For this exercise we computed the net spin moments per atom of 8 crystals with the cubic perovskite structure that contain oxygen with HSE06, using the unnamed plane-wave code, and collected the results in the following table. The crystal structures used here had been relaxed beforehand with PBE. The column with the mean atomic mass is derived from the formula and does not come from the calculations.

```
crystal  net moment per atom (μB)  mean atomic mass (u)
RuPbO3                       0.40                 71.25
SrCrO3                       0.00                 37.52
BiFeO3                       1.00                 62.56
SrRuO3                       0.40                 47.34
CaRuO3                       0.40                 37.83
SrCoO3                       0.83                 38.91
YFeO3                        1.00                 38.55
RuBiO3                       0.22                 71.61
```

In mean atomic mass, CaRuO3 and YFeO3 hardly differ (37.83 u against 38.55 u). In net spin moment per atom, however, they do: 0.40 μB for CaRuO3, 1.00 μB for YFeO3. If you compare the mean atomic mass with the net spin moment per atom, you will not find a consistent pattern in this table. The 4 crystals that contain ruthenium have a mean net spin moment per atom of 0.36 μB, while the others average 0.71 μB.